## Single layers and their ionisation energy and band gap

This covers 6 single layers. For each one the table gives ionisation energy and band gap, calculated with PBE+D2 in Quantum ESPRESSO 7.5.

```
crystal	ionisation energy (eV)	band gap (eV)
MoTe2	4.81	1.114
MoSe2	5.34	1.448
MoS2	5.91	1.589
As2O3	6.09	3.918
NiO2	8.03	1.176
H3OF	8.89	7.100
```

Crystals with a larger band gap mostly have a higher ionisation energy as well. It's a tendency, not a rule. It doesn't hold for every pair. MoS2 has a band gap of 1.589 eV and NiO2 one of 1.176 eV. Still, the ionisation energy of MoS2 (5.91 eV) is lower than that of NiO2 (8.03 eV). For ionisation energy, H3OF is at the top with 8.89 eV. MoTe2 is at the bottom with 4.81 eV.